# Films that contain phosphorus: density of states near the Fermi level, surface energy and mean nearest-neighbour distance

Here we look at 14 films that contain phosphorus. The table shows their density of states near the Fermi level, surface energy and mean nearest-neighbour distance. We calculated these values with PBE, using the unnamed code.

| crystal | crystal structure | film | DOS within 0.2 eV of the Fermi level (states/eV per atom) | surface energy (J/m²) | mean nearest-neighbour distance (Å) |
|---|---|---|---|---|---|
| Ru2SbP(100) | Pmn2_1 | 9.4 Å | 0.762 | 1.153 | 2.4032 |
| In2SbP(11-20) | R-3m | 8.0 Å | 0.445 | 0.446 | 2.7599 |
| Al2AsP(11-20) | R-3m | 9.1 Å | 0.350 | 0.802 | 2.4934 |
| TaNb2P3(11-20) | P-6m2 | 5.0 Å | 0.950 | 2.276 | 2.4987 |
| Au2PbP2(110) | Cmcm | 9.5 Å | 0.343 | 0.360 | 2.4266 |
| Sr2SnBiP2(110) | P4mm | 12.6 Å | 0.324 | 0.335 | 2.7027 |
| MoP(11-20) | WC type | 14.6 Å | 0.713 | 2.399 | 2.4356 |
| Nb4PC2S(11-20) | P-6m2 | 5.0 Å | 0.541 | 2.046 | 2.2379 |
| TaNb3AsP3(010) | Cm | 6.7 Å | 0.607 | 2.462 | 2.4719 |
| Ta2AsP(100) | Imm2 | 8.4 Å | 0.550 | 2.405 | 2.5024 |
| CoWP(001) | Pnma | 6.7 Å | 0.678 | 2.451 | 2.2525 |
| NiPb3P4(100) | I-42m | 14.8 Å | 0.347 | 0.228 | 2.3862 |
| WP(001) | Pnma | 12.5 Å | 0.537 | 2.136 | 2.4625 |
| Li2AuP(0001) | P6_3/mmc | 3.9 Å | 0.066 | 0.397 | 2.4758 |

The density of states near the Fermi level is highest for TaNb2P3(11-20). Its value is 0.950 states/eV per atom. The density of states near the Fermi level is lowest for Li2AuP(0001). Its value is 0.066 states/eV per atom. A pattern appears when we sort by density of states near the Fermi level. As the density of states near the Fermi level becomes higher, the surface energy mostly becomes higher. Some crystals may break the pattern. Here is one exception. The density of states near the Fermi level of Ru2SbP(100) is 0.762 states/eV per atom, and that of Ta2AsP(100) is 0.550 states/eV per atom. So Ru2SbP(100) has the higher density of states near the Fermi level. But the surface energy of Ru2SbP(100) is lower: 1.153 J/m², compared with 2.405 J/m² for Ta2AsP(100).